Set: 8 crystals of space group P6_3/mmc that contain nitrogen. Quantities: volume per atom and lattice parameter c. Source: r2SCAN-L calculations in VASP.

| crystal | volume per atom (Å³) | c (Å) |
|---|---|---|
| MgCrN2 | 8.6 | 10.2149 |
| MgMoN2 | 9.7 | 10.5226 |
| MoN | 10.1 | 11.4457 |
| Ti2SiN | 12.3 | 12.7464 |
| Ti2GaN | 12.9 | 13.2538 |
| Ti2AlN | 13.0 | 13.5916 |
| Hf2AlN | 15.6 | 14.2336 |
| Nb2AlN | 14.0 | 14.4281 |

The lattice parameter c spans from 10.2149 Å for MgCrN2 to 14.4281 Å for Nb2AlN. A larger lattice parameter c usually goes with a larger volume per atom in this table. Compare Nb2AlN and Hf2AlN. Nb2AlN has the larger lattice parameter c, 14.4281 Å against 14.2336 Å. Its volume per atom, 14.0 Å³, is still smaller than the 15.6 Å³ of Hf2AlN.